The ionisation energy, electron affinity and band gap given here for 15 single layers come from PBEsol calculations in GPAW. The structures used here are those relaxed with PBE.

| crystal | ionisation energy (eV) | electron affinity (eV) | band gap (eV) |
|---|---|---|---|
| Cu2ReBr6 | 5.3 | 4.88 | 0.4 |
| TaInP2Br2 | 5.8 | 5.43 | 0.4 |
| Ti3Se5S | 6.2 | 5.74 | 0.5 |
| Sc3SbTe6 | 5.5 | 4.94 | 0.5 |
| HfSeS | 5.8 | 5.22 | 0.6 |
| GeSn2Sb6Te12 | 4.8 | 4.17 | 0.6 |
| Bi4Te2Se3S | 5.7 | 4.99 | 0.7 |
| ZrHfSiGeTe8 | 4.6 | 3.91 | 0.7 |
| Ge6Pb2Se5S3 | 4.9 | 3.93 | 0.9 |
| ScBi2SbTe4Se2 | 5.3 | 4.37 | 0.9 |
| Ge2TeS | 4.4 | 3.43 | 1.0 |
| CuAuO4F2 | 6.6 | 5.50 | 1.1 |
| WMoSe4 | 5.3 | 3.81 | 1.5 |
| Zn3SiGe2Cl18 | 7.6 | 5.25 | 2.4 |
| ZnSnO2 | 5.1 | 2.61 | 2.5 |

A higher ionisation energy tends to go with a larger electron affinity. The tendency fails for WMoSe4 compared with GeSn2Sb6Te12: ionisation energy 5.3 eV against 4.8 eV, yet electron affinity 3.81 eV against 4.17 eV, so its electron affinity is smaller despite its higher ionisation energy. Crystals that contain tellurium (6 in the table) average 5.0 eV in ionisation energy, the remaining ones 5.8 eV. Of these crystals, Zn3SiGe2Cl18 has the highest ionisation energy, at 7.6 eV, and Ge2TeS the lowest ionisation energy, at 4.4 eV.